# Films with (001) faces that contain tin compared by surface energy, work function and mean nearest-neighbour distance

Here we compare 9 films with (001) faces that contain tin. For each one the table gives the surface energy, work function and mean nearest-neighbour distance. The values come from PBE calculations in VASP 6.6.1.

```
crystal,crystal structure,film,surface energy (J/m²),work function (eV),mean nearest-neighbour distance (Å)
Ni3Sn4(001),C2/m,15.3 Å,0.9,4.282,2.586
Ni3Sn2Sb2(001),C2/m,15.6 Å,0.7,4.396,2.594
PtSn4(001),Ccce,9.8 Å,0.6,4.337,2.725
AuSn4(001),Ccce,6.6 Å,0.4,4.022,2.743
CuAuSn(001),I4/mmm,19.4 Å,0.6,4.511,2.744
Ag3Sn(001),Pmmn,5.3 Å,0.6,4.331,2.914
SnSb(001),rock salt,12.4 Å,0.2,4.535,2.980
Sn(001),Cmce,12.9 Å,0.3,4.004,3.128
BaSn(001),Cmcm,9.4 Å,0.5,2.980,3.312
```

As a rule, a larger mean nearest-neighbour distance comes with a lower surface energy. The rule is a tendency, not a law. AuSn4(001) has a mean nearest-neighbour distance of 2.743 Å and a surface energy of 0.4 J/m². Ag3Sn(001) has a larger mean nearest-neighbour distance, 2.914 Å. Its surface energy, 0.6 J/m², is nonetheless higher. This pair goes against the trend. At the top of the surface energy scale stands Ni3Sn4(001), with 0.9 J/m². At the bottom stands SnSb(001), with 0.2 J/m².